The table below lists the volume per atom, density and minimum direct gap of 14 crystals that contain lead, all calculated with PBEsol in Quantum ESPRESSO 7.5.

```
crystal            structure  volume per atom (Å³)  density (g/cm³)  minimum direct gap (eV)
PbTiO3      cubic perovskite                12.019            8.374                    1.605
ZrTiPb2O6              Fm-3m                13.031            8.276                    2.440
CdPb3Se4                R-3m                26.720            8.156                    0.326
SrTiSnPbO6            P4/mmm                12.702            7.287                    2.373
Hg3Pb2Se5              I-4m2                32.464            7.217                    0.351
BaPb3Se2S2              R-3m                28.552            7.131                    0.768
Ge2PbTe2Se              P3m1                26.888            7.067                    0.456
CaTiSnPbO6             F-43m                12.485            6.781                    3.185
HgPbS2                 P-4m2                29.796            6.575                    0.928
SnPbB2O6                 R-3                12.087            6.093                    3.856
Pb5SeS4                I-4m2                35.652            5.790                    0.562
Ca2TiPbO6             P4/mmm                12.964            5.523                    2.032
CsPbI2Br              P4/mmm                46.097            4.855                    1.203
Mg5PbSe3S3                Cm                25.832            3.545                    2.507
```

There is a tendency in the table: a larger volume per atom mostly comes with a smaller minimum direct gap. An example that breaks the trend is CsPbI2Br, which has a larger volume per atom than CdPb3Se4 (46.097 Å³ and 26.720 Å³) but a minimum direct gap that is larger (1.203 eV and 0.326 eV). The mean minimum direct gap is 3.138 eV among the 3 crystals that contain tin and 1.198 eV among the rest.